This table lists the density of states near the Fermi level, distance to the site's neighbours, substitution energy and change in volume per atom of 8 silver-doped crystals. The values were calculated with PBE in VASP.

| crystal | crystal structure | defect | DOS within 0.4 eV of the Fermi level (states/eV per atom) | mean distance to neighbours (Å) | substitution energy (eV) | change in volume (%) |
|---|---|---|---|---|---|---|
| Li3FeN2 | Ibam | Ag-doped, cell of 24 atoms | 0.388 | 2.4076 | 3.3 | 6.5 |
| YNi2 | cubic Laves | Ag-doped, cell of 24 atoms | 0.699 | 2.6359 | 0.7 | 2.5 |
| Co | fcc | Ag-doped, cell of 27 atoms | 1.095 | 2.5781 | 1.4 | 2.3 |
| NiRuSi4 | P4/mmm | Ag-doped, cell of 24 atoms | 0.279 | 2.5869 | 2.2 | 2.2 |
| Mg4P2Se | P4/mmm | Ag-doped, cell of 28 atoms | 0.413 | 2.7410 | 1.4 | 0.8 |
| LiPt7 | Fm-3m | Ag-doped, cell of 32 atoms | 1.010 | 2.7985 | 0.5 | 0.4 |
| InPt5P | P4/mmm | Ag-doped, cell of 28 atoms | 0.326 | 2.8751 | 1.5 | -0.5 |
| Mg7Ti | P-6m2 | Ag-doped, cell of 24 atoms | 0.687 | 3.0883 | -0.3 | -1.7 |

Among these crystals, the change in volume per atom is largest for Ag-doped Li3FeN2, with 6.5 %. It is smallest for Ag-doped Mg7Ti, with -1.7 %. Most crystals with a larger distance to the site's neighbours show a smaller change in volume per atom. This does not have to hold for every pair. Comparing Ag-doped YNi2 and Ag-doped Co shows an exception. The distance to the site's neighbours is larger for Ag-doped YNi2 (2.6359 Å) than for Ag-doped Co (2.5781 Å). The change in volume per atom, however, is larger for Ag-doped YNi2 (2.5 %) than for Ag-doped Co (2.3 %).